**Calculated band gap, shear modulus, bulk modulus and volume per atom of crystals of space group Imma**

We calculated the band gap, shear modulus, bulk modulus and volume per atom of 6 crystals of space group Imma with PBEsol, using Quantum ESPRESSO 7.5, and list them in the following table.

```
crystal   band gap (eV)  shear modulus (GPa)  bulk modulus (GPa)  volume per atom (Å³)
MgAl2O4             4.7                  118                 200                  9.37
MgAlGaO4            3.9                   87                 184                  9.99
K2Li2SeS            2.9                   18                  28                 22.27
K2Li2TeS            2.6                   14                  23                 25.18
K2Mg2SbP            1.5                   17                  26                 27.91
VRu                 0.0                  118                 271                 13.08
```

Of all entries, K2Mg2SbP has the largest volume per atom, at 27.91 Å³, and MgAl2O4 the smallest volume per atom, at 9.37 Å³. A higher shear modulus mostly goes with a smaller volume per atom, though not in every case. Compared with K2Li2TeS, K2Mg2SbP has a higher shear modulus (17 GPa versus 14 GPa) and yet a larger volume per atom (27.91 Å³ versus 25.18 Å³). A mean volume per atom of 25.12 Å³ holds for the 3 crystals that contain potassium, compared with 10.81 Å³ for the remaining ones.